# Volume per atom and formation energy computed for a set of crystals of three elements

The table below lists the volume per atom and formation energy of 7 crystals of three elements, all calculated with PBEsol in VASP.

\begin{tabular}{lrrr}
\hline
crystal & structure & volume per atom (Å³) & formation energy (eV/atom) \\
\hline
Ti4NbN5 & C2/m & 9.6 & -1.811 \\
Cs2TeSe4 & C2/m & 34.5 & -0.649 \\
Zn8TeSe7 & R3m & 23.1 & -0.620 \\
Pd4SeO3 & I-42m & 14.3 & -0.349 \\
Si6Ge7Sn & R3m & 22.2 & 0.046 \\
CdPbAs2 & I-42d & 29.5 & 0.074 \\
InCuAg2 & P3m1 & 16.9 & 0.110 \\
\hline
\end{tabular}

Knowing the formation energy of a crystal here does not tell you much about its volume per atom.